This table collects the shear modulus, elastic constant C44 and mean nearest-neighbour distance of 9 crystals that contain carbon. Each value was calculated in the unnamed code with PBEsol.

```
crystal             shear modulus (GPa)  C44 (GPa)  mean nearest-neighbour distance (Å)
SiC (I-4m2)                          43         14                                 1.81
VMoC2 (R3m)                          47         51                                 1.96
MnNiC2O6 (R-3)                       57         49                                 1.45
TaSiC2 (P6_3mc)                      97         55                                 1.96
HfRuWC (P-6m2)                      121         95                                 2.30
Mo3SiC2 (P6_3/mmc)                  123        166                                 2.20
Nb2AlC (P6_3/mmc)                   124        150                                 2.34
Nb4CN2 (I4/mmm)                     159        128                                 2.14
Nb2VCN2 (I4/mmm)                    163        115                                 2.10
```

Of all entries, Mo3SiC2 shows the highest elastic constant C44 and SiC the lowest, with values of 166 GPa and 14 GPa. The elastic constant C44 and the mean nearest-neighbour distance tend to rise together: where the elastic constant C44 is higher, the mean nearest-neighbour distance is mostly larger too. The comparison of Nb4CN2 with HfRuWC departs from the trend: the elastic constant C44 is 128 GPa for Nb4CN2 and 95 GPa for HfRuWC, but the mean nearest-neighbour distance is 2.14 Å and 2.30 Å, so Nb4CN2 has the smaller value. Of the crystals in the table, 3 contain niobium. Their mean elastic constant C44 is 131 GPa, against 72 GPa for the others.